### Calculated volumes per atom of crystals of space group Pmm2 that contain selenium

With VASP, the volumes per atom were computed at the PBE level for 12 crystals of space group Pmm2 that contain selenium, which are collected in the following table. Unlike the other columns, the mean atomic mass is determined by the composition alone and does not come from the calculations.

```
crystal         mean atomic mass (u)  volume per atom (Å³)
Sn2Pb2TeSeS2                  115.31                30.056
Sn4Te2SeS                     105.13                29.885
Ba2HfTiSe6                     97.48                27.753
ScGe2Bi3Te4Se4                117.39                31.189
GeSb2Te2Se2                   104.18                30.852
Sn8Te3Se3S2                   102.09                29.787
Pb4Te2SeS                     149.38                31.998
Sc2GeTe2Se2                    82.24                26.943
Cd4Te3Se                      113.93                34.544
Ge4Te2SeS                      82.09                24.990
Ta3NbSe10                     101.82                26.599
MnCu2SnSe4                     77.08                24.349
```

The largest volume per atom in the table is found for Cd4Te3Se (34.544 Å³), the smallest for MnCu2SnSe4 (24.349 Å³). For most crystals in the table, a higher mean atomic mass is accompanied by a larger volume per atom.

One deviation is found for ScGe2Bi3Te4Se4 and Cd4Te3Se. The mean atomic mass is 117.39 u for ScGe2Bi3Te4Se4 and 113.93 u for Cd4Te3Se, while the volume per atom is 31.189 Å³ and 34.544 Å³, so the volume per atom of ScGe2Bi3Te4Se4 is smaller despite its higher mean atomic mass. The 9 crystals that contain tellurium have a mean volume per atom of 30.027 Å³, the remaining ones a mean of 26.234 Å³. A steady rise of the volume per atom is found along the series Ge4Te2SeS 24.990 Å³, Sn4Te2SeS 29.885 Å³, Pb4Te2SeS 31.998 Å³, in which a single element is replaced by the next one down its group.